The table below gives calculated values of the maximum shift of a host atom, defect formation energy and outward shift of the neighbours for 9 calcium vacancies. All calculations used PBEsol as implemented in the unnamed code.

| crystal | crystal structure | defect | max. shift of a host atom (Å) | defect formation energy (eV) | mean outward shift of neighbours (Å) |
|---|---|---|---|---|---|
| CaAu5 | F-43m | Ca vacancy, cell of 23 atoms | 0.4 | 3.516 | 0.0 |
| SrCaCu2P2 | P-3m1 | Ca vacancy, cell of 23 atoms | 0.1 | 3.660 | 0.0 |
| Ca3Zn2Cu2P4 | P-3m1 | Ca vacancy (next to 6 Cu and 6 P), cell of 32 atoms | 0.1 | 3.736 | 0.0 |
| Ca4In4SbAs3 | R3m | Ca vacancy (site 2 of 2), cell of 23 atoms | 0.2 | 2.839 | 0.0 |
| CaCuO2 | P4/mmm | Ca vacancy, cell of 31 atoms | 0.1 | 7.141 | 0.1 |
| Ca6SiBiN2 | Fm-3m | Ca vacancy, cell of 39 atoms | 0.2 | 4.003 | 0.1 |
| SrCaTi2O6 | I-42m | Ca vacancy, cell of 39 atoms | 0.2 | 8.865 | 0.2 |
| SrCaF4 | P4/mmm | Ca vacancy, cell of 47 atoms | 0.3 | 13.804 | 0.3 |
| CaFeSeO | Pnma | Ca vacancy, cell of 31 atoms | 0.4 | 3.905 | 0.3 |

Crystals with a higher defect formation energy tend to have a larger outward shift of the neighbours as well. One departure from this trend involves the Ca vacancy in CaCuO2 and the Ca vacancy in CaFeSeO: although the defect formation energy of the Ca vacancy in CaCuO2 is higher (7.141 eV versus 3.905 eV), its outward shift of the neighbours, 0.1 Å, is smaller than that of the Ca vacancy in CaFeSeO, 0.3 Å. A mean defect formation energy of 8.776 eV is found for the 3 crystals that contain strontium, and one of 4.190 eV for all others. At 13.804 eV, the defect formation energy of the Ca vacancy in SrCaF4 is the highest in the table. That of the Ca vacancy in Ca4In4SbAs3, 2.839 eV, is the lowest. Only neutral defects are treated, and their energies correspond to atoms exchanged with the pure elements.